### Table of longitudinal speed of sound, density and mean nearest-neighbour distance for crystals of four elements

For 18 crystals of four elements, the longitudinal speed of sound, density and mean nearest-neighbour distance were calculated with GFN1-xTB, using tblite, and the results are collected in the following table.

| crystal | structure | longitudinal speed of sound (km/s) | density (g/cm³) | mean nearest-neighbour distance (Å) |
|---|---|---|---|---|
| CuAgHgI4 | P222 | 2.2 | 5.75 | 2.730 |
| In6SbAs3P2 | Cm | 3.8 | 5.35 | 2.613 |
| AlIn6As2P5 | R3m | 4.4 | 4.67 | 2.548 |
| AlGa3SbAs3 | Amm2 | 4.3 | 4.91 | 2.497 |
| Si3Ge5SnPb | P1 | 4.7 | 5.05 | 2.495 |
| AlIn2AsP2 | P3m1 | 4.6 | 4.39 | 2.489 |
| AlGaInAs3 | P3m1 | 4.1 | 5.05 | 2.476 |
| Ga5InAs5P | Cm | 4.5 | 5.03 | 2.469 |
| Al2Ga2SbAs3 | Cmm2 | 4.4 | 4.69 | 2.461 |
| Ga2InAs2P | Imm2 | 4.5 | 5.02 | 2.443 |
| Al2Ga3InAs6 | C222 | 4.1 | 4.92 | 2.437 |
| Al2In2AsP3 | Cmm2 | 5.0 | 3.95 | 2.429 |
| AlGa2AsP2 | C222_1 | 5.4 | 3.76 | 2.417 |
| Al4As2PN | R3m | 5.7 | 3.26 | 2.237 |
| MgGa4CdO8 | F-43m | 4.9 | 5.57 | 2.048 |
| Ti2VCN2 | C2/m | 8.1 | 5.94 | 2.015 |
| Si3Ge5Sn2C10 | C2 | 7.6 | 5.49 | 1.961 |
| Si9GePb2C12 | P3m1 | 8.2 | 5.05 | 1.961 |

Si9GePb2C12 shows the highest longitudinal speed of sound in the table (8.2 km/s), while the lowest belongs to CuAgHgI4 (2.2 km/s). As the longitudinal speed of sound increases, the mean nearest-neighbour distance mostly decreases. Si3Ge5SnPb and Al2Ga3InAs6 form an exception: with longitudinal speed of sound values of 4.7 km/s and 4.1 km/s, the mean nearest-neighbour distance of Si3Ge5SnPb (2.495 Å) is larger than that of Al2Ga3InAs6 (2.437 Å). A mean longitudinal speed of sound of 8.0 km/s is found for the 3 crystals that contain carbon, compared with 4.4 km/s for the rest.